Calculated values of the change in volume per atom and distance to the site's neighbours are reported for 15 point defects in crystals that contain carbon. GPAW was used throughout, with PBEsol as the method.

```
crystal	crystal structure	defect	change in volume (%)	mean distance to neighbours (Å)
CsBC7	Amm2	14.3% P	12.806	1.70
Si4Ge3C	Amm2	Sb-doped, cell of 32 atoms	1.563	2.51
TaNbVC3	P3m1	Ti-doped, cell of 24 atoms	-0.783	2.18
Si2GeC	Cm	12.5% As	-0.097	2.38
Zr2InC	P6_3/mmc	25% Zn	-1.828	3.15
HfC	I4/mmm	25% P, +1% biaxial strain in the (001) plane	4.078	2.39
Si5C3	P-43m	In-doped, cell of 32 atoms	1.438	2.38
Si5Ge4C	Imm2	12.5% Bi	3.432	2.64
ZrSiC2	P6_3mc	Nb-doped, +1% biaxial strain in the (0001) plane, cell of 32 atoms	-0.489	2.05
HfNbC2	P4/mmm	Zr-doped, cell of 32 atoms	0.177	2.27
Si2Ge3Sn2C	R3m	As-doped, cell of 32 atoms	0.209	2.52
TiSiC2	P3m1	11.1% Bi	3.100	2.20
LiC	Immm	Al-doped, cell of 32 atoms	2.525	1.86
Si4GeC	P3m1	Sb-doped, cell of 24 atoms	2.297	2.41
Nb2SnC	P6_3/mmc	Pb-doped, cell of 32 atoms	0.508	3.11
```

For the crystals in the table, the change in volume per atom gives no clear indication of the distance to the site's neighbours. Of all entries, CsBC7 with 14.3% P shows the largest change in volume per atom (12.806 %) and Zr2InC with 25% Zn the smallest (-1.828 %).